### Crystals of space group P3m1 that contain sulfur: refractive index, c-axis thermal expansion coefficient at 300 K and lattice parameter a

Listed are 8 crystals of space group P3m1 that contain sulfur and their refractive index, c-axis thermal expansion coefficient at 300 K and lattice parameter a. The calculations used PBEsol and were carried out in VASP.

| crystal | long-wavelength refractive index | c-axis thermal expansion coefficient at 300 K (×10⁻⁶/K) | a (Å) |
|---|---|---|---|
| Mg2TeS | 2.2 | −2.8 | 4.2788 |
| MgZnSeS | 2.4 | 0.6 | 4.0024 |
| ZnBeS2 | 2.4 | 4.9 | 3.5964 |
| Zn2BeS3 | 2.4 | 5.5 | 3.6701 |
| Zn2CdS3 | 2.5 | 3.7 | 3.8853 |
| BeCdSeS | 2.5 | −1.6 | 3.7982 |
| Zn2SeS | 2.6 | 5.9 | 3.8819 |
| ScCuS2 | 3.3 | 14.5 | 3.7023 |

Where the refractive index is higher, the c-axis thermal expansion coefficient at 300 K is mostly larger too. Compare BeCdSeS with ZnBeS2. With 2.5 against 2.4, BeCdSeS has the higher refractive index. Its c-axis thermal expansion coefficient at 300 K, however, is smaller, at -1.6 ×10⁻⁶/K against 4.9 ×10⁻⁶/K. Among these crystals, ScCuS2 has the largest c-axis thermal expansion coefficient at 300 K (14.5 ×10⁻⁶/K) and Mg2TeS the smallest c-axis thermal expansion coefficient at 300 K (-2.8 ×10⁻⁶/K).